**Gap between filled and empty levels, maximum atomic spin moment and distance to the site's neighbours for a set of phosphorus-doped crystals**

We report the gap between filled and empty levels, maximum atomic spin moment and distance to the site's neighbours of 13 phosphorus-doped crystals, calculated at the PBEsol level with the unnamed code.

```
crystal     crystal structure                     defect  gap between filled and empty levels (eV)  max. spin moment of an atom (μB)  mean distance to neighbours (Å)
CaSnO3                    R-3  P-doped, cell of 40 atoms                                      0.59                               0.5                            2.564
MgO                 rock salt  P-doped, cell of 32 atoms                                      0.00                               0.3                            2.337
GaAgSe2                 I-42d  P-doped, cell of 32 atoms                                      0.00                               0.2                            2.350
ThHfSi2O8               I-4m2  P-doped, cell of 36 atoms                                      0.64                               0.3                            2.113
Mg2GeO4                spinel  P-doped, cell of 56 atoms                                      0.00                               0.4                            2.125
ZnCr2Se2O2                 Cm  P-doped, cell of 28 atoms                                      0.00                               2.4                            2.348
ZnGeO3                    R3c  P-doped, cell of 40 atoms                                      0.43                               0.3                            2.203
MoO3                   P2_1/c  P-doped, cell of 32 atoms                                      0.13                               0.4                            1.551
AlGaO3                     Cc  P-doped, cell of 40 atoms                                      0.98                               0.3                            2.279
CaMoO4                 I4_1/a  P-doped, cell of 24 atoms                                      0.37                               0.3                            2.225
Al3GaO6                    Cm  P-doped, cell of 30 atoms                                      0.25                               0.3                            2.314
CdHClO                 P6_3mc  P-doped, cell of 32 atoms                                      0.00                               0.1                            1.416
Zn4SiSnO8               F-43m  P-doped, cell of 56 atoms                                      0.00                               0.2                            2.192
```

Within this table, maximum atomic spin moment gives little indication of gap between filled and empty levels.